What follows is a table of minimum optical phonon frequency and mean nearest-neighbour distance for 9 crystals of space group P-4m2 that contain germanium, computed with GFN1-xTB in tblite 0.8.0. Mean atomic masses are taken from the formulas rather than calculated.

```
crystal   min. optical phonon at Γ (cm⁻¹)  mean nearest-neighbour distance (Å)  mean atomic mass (u)
Si2GeC                                155                               2.1253                  35.2
GeSnC14                               189                               1.6538                  22.5
Si14GeSn                               70                               2.4271                  36.5
SiGe3                                  70                               2.4800                  61.5
Si3Ge                                 102                               2.4323                  39.2
TaSi3Ge4                               22                               2.4310                  69.5
Ge3C                                   78                               2.2296                  57.5
Si3Ge4Sn                               41                               2.4782                  61.7
SiGeSn2                                19                               2.6191                  84.5
```

Crystals with a higher minimum optical phonon frequency mostly have a lower mean atomic mass, though not in every case. An exception shows up with Ge3C, whose minimum optical phonon frequency of 78 cm⁻¹ is higher than that of Si14GeSn (70 cm⁻¹). Its mean atomic mass, 57.5 u, is nonetheless higher than the 36.5 u of Si14GeSn. Of all entries, GeSnC14 shows the highest minimum optical phonon frequency, 189 cm⁻¹, and SiGeSn2 the lowest, 19 cm⁻¹. Mean minimum optical phonon frequency: 141 cm⁻¹ for the 3 crystals that contain carbon, 54 cm⁻¹ for all the others.